Listed below are the minimum optical phonon frequency, minimum direct gap and volume per atom of 9 crystals that contain arsenic, as calculated with PBE using the unnamed plane-wave code.

| crystal | structure | min. optical phonon at Γ (cm⁻¹) | minimum direct gap (eV) | volume per atom (Å³) |
|---|---|---|---|---|
| Ga5InAsP5 | P3m1 | 42.04 | 0.72 | 22.229 |
| Tl3AsSe2S | Cm | 23.64 | 0.94 | 31.111 |
| CsBa2AsBr2 | P-6m2 | 28.23 | 1.06 | 42.144 |
| CaLiAs | P-62m | 116.47 | 1.26 | 21.072 |
| Al2InAs2P | Imm2 | 75.92 | 1.31 | 24.347 |
| Al2AsP | Cm | 80.69 | 1.76 | 22.135 |
| Li2BiAsF12 | P-1 | 46.23 | 2.83 | 14.247 |
| AsPO5 | Cc | 56.43 | 2.89 | 15.227 |
| AlAsO4 | I-4 | 131.05 | 4.38 | 16.997 |

The volume per atom is largest for CsBa2AsBr2 (42.144 Å³) and smallest for Li2BiAsF12 (14.247 Å³). Where the volume per atom is larger, the minimum direct gap is mostly smaller. Counter to this tendency, the minimum direct gap of CsBa2AsBr2 (1.06 eV) is larger than that of Ga5InAsP5 (0.72 eV), even though the volume per atom of CsBa2AsBr2 is larger (42.144 Å³ vs 22.229 Å³).